# Computed band gap and volume per atom for crystals of space group I-43m

This memo covers 8 crystals of space group I-43m. Their band gap and volume per atom come from PBEsol calculations run in VASP and are given in the table that follows. Unlike the other columns, the mean atomic mass needs no calculation, since the formula alone determines it.

| crystal | band gap (eV) | mean atomic mass (u) | volume per atom (Å³) |
|---|---|---|---|
| Li3NbO4 | 3.954 | 22 | 9.18 |
| Li3SbO3 | 2.846 | 27 | 11.21 |
| Mg11Co2 | 0.000 | 30 | 18.97 |
| Na3SbO3 | 3.034 | 34 | 15.24 |
| K3SbO3 | 3.025 | 41 | 21.21 |
| Cu12As4S13 | 0.000 | 51 | 17.50 |
| Eu3In4Ni4 | 0.000 | 105 | 21.00 |
| VTl3Se4 | 1.508 | 122 | 28.08 |

- The largest volume per atom in the table belongs to VTl3Se4, and the smallest volume per atom belongs to Li3NbO4.
- The table shows a positive tendency between volume per atom and mean atomic mass. A larger volume per atom mostly comes with a higher mean atomic mass.
- When Mg11Co2 and Na3SbO3 are compared, the tendency is reversed: Mg11Co2 has the larger volume per atom, 18.97 Å³ against 15.24 Å³, yet its mean atomic mass is lower, 30 u against 34 u.
- Compare K3SbO3 (volume per atom 21.21 Å³) with Eu3In4Ni4 (volume per atom 21.00 Å³). The volume per atom is nearly the same, yet the mean atomic mass is 41 u in one case and 105 u in the other.
- Group the rows into the 4 crystals that contain oxygen and the rest. The first group has a mean volume per atom of 14.21 Å³, the second a mean of 21.39 Å³.
- The series Li3SbO3 11.21 Å³, Na3SbO3 15.24 Å³, K3SbO3 21.21 Å³ replaces a single element by the next one down its group, and each replacement raises the volume per atom.